## Table of band gap and mean nearest-neighbour distance: films with (110) faces

For 8 films with (110) faces, the band gap and mean nearest-neighbour distance were calculated with PBE+D3(BJ), using SIESTA. The values are collected below.

```
crystal,crystal structure,film,band gap (eV),mean nearest-neighbour distance (Å)
Li2O(110),antifluorite,8.2 Å,3.7,1.9512
Rb2KCl3(110),–,"8 Å, Rb at the surface",4.7,3.3094
KNa2Cl3(110),–,"8 Å, Na at the surface",3.5,3.0645
AlP(110),zinc blende,7.8 Å,1.4,2.3508
InP(110),zinc blende,6.2 Å,0.7,2.5644
Ba2AgSb(110),Heusler,11.8 Å,0.2,3.4997
CaGeN2(110),I-42d,7.7 Å,1.8,1.9786
KCl(110),–,"8 Å, K at the surface",4.5,3.2470
```

Knowing the band gap of a crystal in this set says little about its mean nearest-neighbour distance.